## Crystals of space group P2/m that contain antimony: density and lattice parameter a

For 7 crystals of space group P2/m that contain antimony, the density and lattice parameter a were calculated with SevenNet-l3i5 using SevenNet and are given below.

| crystal | density (g/cm³) | a (Å) |
|---|---|---|
| CoOsSb4 | 9.6 | 5.8197 |
| MnCoSb4 | 7.7 | 5.6596 |
| Mn3FeSb4 | 7.6 | 5.4596 |
| Fe3NiSb4 | 8.6 | 5.0975 |
| AlAuSb4O12 | 6.7 | 4.6054 |
| AlAgSb4O12 | 6.1 | 4.5864 |
| AlCuSb4O12 | 6.0 | 4.4488 |

Among the crystals listed, CoOsSb4 has the largest lattice parameter a, at 5.8197 Å, and AlCuSb4O12 the smallest, at 4.4488 Å. In most cases, the lattice parameter a is larger where the density is higher. An exception is formed by Fe3NiSb4 and MnCoSb4: Fe3NiSb4 has the higher density (8.6 g/cm³ against 7.7 g/cm³), yet its lattice parameter a is smaller (5.0975 Å against 5.6596 Å).